This table holds the basal-plane product of resistivity and mean free path and volume per atom for 9 crystals of space group P-6m2 that contain silver. None of it is measured: the numbers were computed with PBE, using VASP. With PBE, volumes usually come out slightly too large, so the densities are slightly too low.

| crystal | basal-plane product of resistivity and mean free path (×10⁻¹⁶ Ω m²) | volume per atom (Å³) |
|---|---|---|
| Co2CuAg | 6.23 | 13.1 |
| CdAg | 10.58 | 19.8 |
| Al2NiAg | 10.52 | 14.8 |
| TiAl2Ag | 13.05 | 16.6 |
| Al3Ag | 8.07 | 16.8 |
| In3Ag | 9.38 | 24.6 |
| Cu2AgSn | 8.22 | 18.4 |
| TiCo2Ag | 8.13 | 14.0 |
| AlCo2Ag | 11.73 | 13.4 |

Of all the entries, In3Ag has the largest volume per atom, at 24.6 Å³, and Co2CuAg has the smallest, at 13.1 Å³. As far as this table goes, the volume per atom and the basal-plane product of resistivity and mean free path are not related in any obvious way.